Listed are 17 films that contain indium with their minimum direct gap and electron affinity, as calculated by PBE in CP2K. The crystal structures had been relaxed beforehand with PBEsol.

| crystal | crystal structure | film | minimum direct gap (eV) | electron affinity (eV) |
|---|---|---|---|---|
| In2Si2O7(110) | C2/m | 10.4 Å | 2.546 | 4.912 |
| Al2Ga2InAs5(11-20) | R3m | 4.1 Å | 1.856 | 3.641 |
| InGaZnO4(11-20) | R3m | 6.6 Å | 1.736 | 4.744 |
| InSb(110) | zinc blende | 4.6 Å | 1.357 | 3.671 |
| AlInS3(11-20) | R3c | 6.3 Å | 1.229 | 4.770 |
| GaInAs2(11-20) | R3m | 8.3 Å | 1.080 | 3.738 |
| AlGaIn3As5(010) | Cm | 8.4 Å | 1.050 | 3.943 |
| TaInSe2S2(001) | P2_1/c | 6.3 Å | 1.017 | 4.879 |
| AlGaInN3(010) | Cm | 4.9 Å | 0.989 | 4.327 |
| GaIn2As3(100) | Imm2 | 8.4 Å | 0.979 | 3.902 |
| In2O3(100) | Pbcn | 16.0 Å | 0.952 | 4.978 |
| Ga3In2As5(100) | C2 | 18.5 Å | 0.869 | 3.830 |
| AlIn3N4(11-20) | P3m1 | 8.6 Å | 0.680 | 4.681 |
| GaIn4As4P(010) | Imm2 | 6.3 Å | 0.636 | 4.552 |
| GaInN2(010) | Pmc2_1 | 11.7 Å | 0.576 | 4.537 |
| Sc5Al3In2N10(11-20) | – | 8 Å, In at the surface | 0.501 | 3.320 |
| AlInCu2O4(010) | C2/m | 7.6 Å | 0.195 | 4.288 |

The largest electron affinity in the table is found for In2O3(100) (4.978 eV), the smallest for Sc5Al3In2N10(11-20) (3.320 eV). The minimum direct gap and the electron affinity do not appear to be related in any clear way here. Averaged over the 4 crystals that contain oxygen, the electron affinity is 4.731 eV. For the remaining crystals the average is 4.138 eV.